Here we compare 14 films that contain calcium in terms of their surface energy and band gap. The values were computed with PBEsol, using Quantum ESPRESSO 7.5.

```
crystal         crystal structure    film  surface energy (J/m²)  band gap (eV)
CaLi4N2(110)             I4_1/amd   4.0 Å                  1.596          0.000
CaPd2P2(100)               I4/mmm   6.2 Å                  1.122          0.000
CaSi(100)                    Cmcm  13.5 Å                  1.121          0.000
Ca2AuN(110)                  Cmcm  10.3 Å                  1.086          0.000
CaMgSi(001)                  Pnma   8.2 Å                  0.935          0.207
Ca2HN(10-10)                P-3m1   9.0 Å                  0.840          1.308
SrCaSi(010)                  Pnma   9.8 Å                  0.788          0.325
CaGe2(11-20)                 R-3m   6.0 Å                  0.765          0.000
CaGeBP(100)                P4/nmm   4.0 Å                  0.729          0.000
Ca3SeS2(11-20)              P-6m2   4.0 Å                  0.686          2.798
Ca3BN3(110)                P4/mmm   5.0 Å                  0.661          0.915
CaWO4(101)                 I4_1/a  14.2 Å                  0.619          4.105
CaC2(110)                  I4/mmm  16.2 Å                  0.427          1.117
Ca2SbBr(11-20)              P-6m2   5.3 Å                  0.313          1.484
```

The surface energy spans a range from 0.313 J/m² for Ca2SbBr(11-20) to 1.596 J/m² for CaLi4N2(110). On the whole, the band gap is smaller in crystals whose surface energy is higher, although not in every case. One exception is CaMgSi(001): its surface energy of 0.935 J/m² is higher than that of CaGeBP(100) (0.729 J/m²), but its band gap, 0.207 eV, is larger than the 0.000 eV of CaGeBP(100).